The table below lists the maximum atomic spin moment and maximum gap near the Fermi level of 7 point defects in crystals that contain nitrogen, all calculated with PBE+D3(BJ) in Quantum ESPRESSO 7.5. The geometries going into these calculations come from a prior relaxation with PBEsol.

```
crystal,crystal structure,defect,max. spin moment of an atom (μB),max. gap near the Fermi level (eV)
Si2GeN4,Pm,"Ge vacancy (site 1 of 2), cell of 27 atoms",0.7,2.78
MgGeN2,R-3m,"far pair of C dopants, cell of 28 atoms",0.3,1.93
Al5GaN6,P31m,"N interstitial, cell of 37 atoms",0.3,1.69
Ge3N4,I-43d,"F interstitial, cell of 29 atoms",0.1,1.70
Si3Ge3N8,R3,"N vacancy (next to 2 Ge and 1 Si), cell of 27 atoms",0.1,0.94
Si3N4,P6_3/m,"C-doped, cell of 28 atoms",0.4,2.52
Si2N2O,Cmc2_1,"Sb-doped, cell of 30 atoms",0.2,2.27
```

Crystals with a larger maximum gap near the Fermi level tend to have a larger maximum atomic spin moment as well, though not in every case. An example that goes the other way: the maximum gap near the Fermi level of Sb-doped Si2N2O (2.27 eV) is larger than that of the N interstitial in Al5GaN6 (1.69 eV), and still Sb-doped Si2N2O has a smaller maximum atomic spin moment, 0.2 μB compared with 0.3 μB.